**Table: Fermi velocity and density of states near the Fermi level for crystals that contain aluminium**

I calculated the Fermi velocity and density of states near the Fermi level of 11 crystals that contain aluminium with PBE in Elk. The results are in the table. The crystal structures had been relaxed with r2SCAN before these calculations.

```
crystal	structure	mean Fermi velocity (×10⁵ m/s)	DOS within 0.2 eV of the Fermi level (states/eV per atom)
AlNi	CsCl type	7.3	0.4
Ta2AlGe	Immm	5.3	0.5
LiAl	Fd-3m	5.5	0.2
AlPt	R-3m	9.8	0.3
AlSb	NiAs type	8.5	0.4
TiAl2W	Pmmm	4.2	0.5
TiAl2Ag	P3m1	2.4	0.9
Al2Mo	P6/mmm	4.0	0.5
AlAg	Cmmm	10.6	0.3
AlPt	CsCl type	9.4	0.3
AlPd	CsCl type	10.5	0.3
```

In most cases, the crystal with the higher density of states near the Fermi level has the lower Fermi velocity. An exception is AlPt (R-3m): its density of states near the Fermi level is higher than that of LiAl (0.3 states/eV per atom against 0.2 states/eV per atom), yet its Fermi velocity is higher (9.8 ×10⁵ m/s against 5.5 ×10⁵ m/s).

Along AlNi 7.3 ×10⁵ m/s, AlPd 10.5 ×10⁵ m/s, AlPt (CsCl type) 9.4 ×10⁵ m/s, where only one element moves down a group, the Fermi velocity does not change in one direction. The Fermi velocity is highest for AlAg (10.6 ×10⁵ m/s) and lowest for TiAl2Ag (2.4 ×10⁵ m/s).